Computed volume per atom, band gap and density of crystals of space group R-3m

Let's look at 8 crystals of space group R-3m. We use GPAW with PBEsol+D3(BJ) to calculate their volume per atom, band gap and density, and the table sums them up. The formula alone fixes the mean atomic mass, so that column needs no calculation.

```
crystal  mean atomic mass (u)  volume per atom (Å³)  band gap (eV)  density (g/cm³)
Sb2Te3                  125.3                 29.67          0.000            7.010
HgPbS2                  118.0                 22.08          0.000            8.874
CdPbS2                   95.9                 21.69          0.607            7.346
GaS                      50.9                 20.67          1.292            4.088
NaInS2                   50.5                 19.76          1.819            4.242
Mg2SeS                   39.9                 18.05          1.999            3.671
Zn                       65.4                 13.43          0.000            8.085
LiAlO2                   16.5                  7.96          6.473            3.436
```

Mean atomic mass and volume per atom tend to move together here: a higher mean atomic mass usually comes with a larger volume per atom. Zn breaks this: its mean atomic mass is 65.4 u against 50.5 u for NaInS2, so it has the higher mean atomic mass, yet its volume per atom of 13.43 Å³ is smaller than the 19.76 Å³ of NaInS2. Sb2Te3 has the largest volume per atom in the table, 29.67 Å³, and LiAlO2 has the smallest, 7.96 Å³.